# Table of mean nearest-neighbour distance, band gap and density for crystals of space group Pm

Values of mean nearest-neighbour distance, band gap and density are given for 18 crystals of space group Pm. They were obtained from r2SCAN calculations run in VASP 6.6.1. Unlike the other columns, the mean atomic mass requires no calculation beyond the formula.

```json
[
  {"crystal": "ZrTa2NiSi4", "mean nearest-neighbour distance (Å)": 2.41, "mean atomic mass (u)": 78.02, "band gap (eV)": 0.00, "density (g/cm³)": 8.29},
  {"crystal": "Ni3IrSi3Ge", "mean nearest-neighbour distance (Å)": 2.31, "mean atomic mass (u)": 65.65, "band gap (eV)": 0.00, "density (g/cm³)": 8.43},
  {"crystal": "Si4Ge2SnC", "mean nearest-neighbour distance (Å)": 2.19, "mean atomic mass (u)": 48.54, "band gap (eV)": 0.00, "density (g/cm³)": 4.14},
  {"crystal": "HfTiMoN3", "mean nearest-neighbour distance (Å)": 2.11, "mean atomic mass (u)": 60.72, "band gap (eV)": 0.00, "density (g/cm³)": 9.58},
  {"crystal": "Pt2Ru2Si3Ge", "mean nearest-neighbour distance (Å)": 2.42, "mean atomic mass (u)": 93.65, "band gap (eV)": 0.00, "density (g/cm³)": 10.73},
  {"crystal": "ZrTiTa2Si4", "mean nearest-neighbour distance (Å)": 2.51, "mean atomic mass (u)": 76.67, "band gap (eV)": 0.00, "density (g/cm³)": 8.16},
  {"crystal": "TaNb3PN3", "mean nearest-neighbour distance (Å)": 2.28, "mean atomic mass (u)": 66.58, "band gap (eV)": 0.00, "density (g/cm³)": 9.13},
  {"crystal": "Ga2In2AsN3", "mean nearest-neighbour distance (Å)": 2.03, "mean atomic mass (u)": 60.75, "band gap (eV)": 0.00, "density (g/cm³)": 5.62},
  {"crystal": "InGe4Bi3Te10", "mean nearest-neighbour distance (Å)": 2.83, "mean atomic mass (u)": 128.24, "band gap (eV)": 0.28, "density (g/cm³)": 6.42},
  {"crystal": "Ge3PbTe4", "mean nearest-neighbour distance (Å)": 2.85, "mean atomic mass (u)": 116.94, "band gap (eV)": 0.67, "density (g/cm³)": 6.44},
  {"crystal": "Sc3In2As3N8", "mean nearest-neighbour distance (Å)": 1.97, "mean atomic mass (u)": 43.83, "band gap (eV)": 0.79, "density (g/cm³)": 4.80},
  {"crystal": "B2SbAs", "mean nearest-neighbour distance (Å)": 2.12, "mean atomic mass (u)": 54.58, "band gap (eV)": 0.86, "density (g/cm³)": 5.69},
  {"crystal": "Al5InP4N2", "mean nearest-neighbour distance (Å)": 2.11, "mean atomic mass (u)": 33.47, "band gap (eV)": 0.87, "density (g/cm³)": 3.17},
  {"crystal": "RbAuH2S2", "mean nearest-neighbour distance (Å)": 1.81, "mean atomic mass (u)": 58.10, "band gap (eV)": 1.49, "density (g/cm³)": 4.39},
  {"crystal": "Bi4Se3SI4", "mean nearest-neighbour distance (Å)": 2.87, "mean atomic mass (u)": 134.37, "band gap (eV)": 1.89, "density (g/cm³)": 6.46},
  {"crystal": "K2NaTaNb2O9", "mean nearest-neighbour distance (Å)": 2.07, "mean atomic mass (u)": 40.80, "band gap (eV)": 2.48, "density (g/cm³)": 5.32},
  {"crystal": "Sc3InO6", "mean nearest-neighbour distance (Å)": 2.06, "mean atomic mass (u)": 34.57, "band gap (eV)": 3.31, "density (g/cm³)": 4.55},
  {"crystal": "Cs2GeSnCl6", "mean nearest-neighbour distance (Å)": 2.64, "mean atomic mass (u)": 66.99, "band gap (eV)": 3.84, "density (g/cm³)": 3.14}
]
```

The table shows a broad inverse relation between density and band gap: a higher density usually accompanies a smaller band gap. A deviation: Bi4Se3SI4 has density 6.46 g/cm³ and band gap 1.89 eV, while Si4Ge2SnC has density 4.14 g/cm³ and band gap 0.00 eV. Although the density of Bi4Se3SI4 is higher, its band gap is larger.